The table below lists the band gaps of 7 crystals of space group P-6m2, calculated with RPBE in GPAW. Structural relaxation preceded the calculations and was done with r2SCAN. Unlike the other columns, the mean atomic mass follows from the formula alone and was not calculated.

```
crystal    mean atomic mass (u)  band gap (eV)
Cs6S2ICl                    102           2.03
Cs6IClO2                     99           2.00
Cs6Se2ICl                   112           1.93
AlGaIn2S6                    52           0.43
Li6SeC                       17           0.00
Nb2W3C2N3                    80           0.00
VWC2                         65           0.00
```

- Averaged over the 3 crystals that contain chlorine, the band gap is 1.99 eV, compared with 0.11 eV for the rest.
- Where the mean atomic mass is higher, the band gap is in most cases larger too.
- One case against the tendency: Nb2W3C2N3, with a higher mean atomic mass than AlGaIn2S6 (80 u against 52 u), has a band gap of 0.00 eV, which is smaller than the 0.43 eV of AlGaIn2S6.

Calculations of this kind do not show whether all of these crystals can be made. Some of them exist only on paper.